Using VASP with HSE06, we computed minimum direct gap, density and lattice parameter a for 8 crystals of space group P-43m. The values follow. The mean atomic mass is not a calculated result but follows from the formula.

| crystal | minimum direct gap (eV) | mean atomic mass (u) | density (g/cm³) | a (Å) |
|---|---|---|---|---|
| Ga3InP4 | 2.060 | 56 | 4.305 | 5.569 |
| Ga4As3P | 1.652 | 67 | 4.997 | 5.622 |
| Ga3InAs4 | 0.921 | 78 | 5.345 | 5.787 |
| Ga4SbAs3 | 0.785 | 78 | 5.344 | 5.792 |
| Ga4BiAs3 | 0.317 | 89 | 5.958 | 5.834 |
| Ga3InSb4 | 0.445 | 101 | 5.545 | 6.239 |
| Mg3HgTe4 | 1.953 | 98 | 4.773 | 6.485 |
| Hg3PbTe4 | 1.140 | 165 | 7.101 | 6.757 |

The minimum direct gap spans from 0.317 eV for Ga4BiAs3 to 2.060 eV for Ga3InP4. Broadly, a crystal with a larger minimum direct gap has a lower density.

One case against the tendency is Hg3PbTe4 versus Ga4SbAs3: minimum direct gap 1.140 eV against 0.785 eV, but density 7.101 g/cm³ against 5.344 g/cm³, so the density of Hg3PbTe4 is higher. The minimum direct gap drops steadily down the group (Ga3InP4 2.060 eV, Ga3InAs4 0.921 eV, Ga3InSb4 0.445 eV).